Using VASP 6.6.1, we computed the band gap and mean nearest-neighbour distance of 14 crystals that contain selenium at the r2SCAN level. The results are listed in the table. The column for the mean atomic mass contains values derived from the chemical formulae, not from the calculations.

| crystal | structure | band gap (eV) | mean nearest-neighbour distance (Å) | mean atomic mass (u) |
|---|---|---|---|---|
| NiSe | rock salt | 0.0 | 2.477 | 69 |
| Pb8Se5S3 | Pmm2 | 0.6 | 3.023 | 134 |
| ZnCdSeS | Pmc2_1 | 1.5 | 2.435 | 72 |
| AlIn3Se4 | Pm-3m | 0.0 | 2.891 | 86 |
| Hg4Te3Se | P-4m2 | 0.0 | 2.793 | 158 |
| ZrHf3Se8 | P1 | 1.0 | 2.642 | 105 |
| KCu4Se3 | P4/mmm | 0.0 | 2.557 | 66 |
| CuAgSe | Cmcm | 0.2 | 2.440 | 83 |
| PdSe2 | Pa-3 | 0.0 | 2.468 | 88 |
| InTlSe2 | I4/mcm | 1.0 | 2.831 | 119 |
| Cd3SnTe2Se2 | Pmmm | 0.0 | 2.962 | 109 |
| Na2Se2S | Cmc2_1 | 1.0 | 2.523 | 47 |
| InAuSe2 | I4/mcm | 0.0 | 2.760 | 117 |
| HfSiSe | P4/nmm | 0.0 | 2.679 | 95 |

In general, the mean nearest-neighbour distance increases with the mean atomic mass, so that a higher mean atomic mass mostly goes along with a larger mean nearest-neighbour distance. Comparing ZnCdSeS and Na2Se2S shows a deviation from this behaviour, since ZnCdSeS combines a higher mean atomic mass (72 u against 47 u) with a mean nearest-neighbour distance that is smaller (2.435 Å against 2.523 Å). With a mean nearest-neighbour distance of 3.023 Å, Pb8Se5S3 stands at the upper end of the range, while ZnCdSeS, at 2.435 Å, marks the lower end.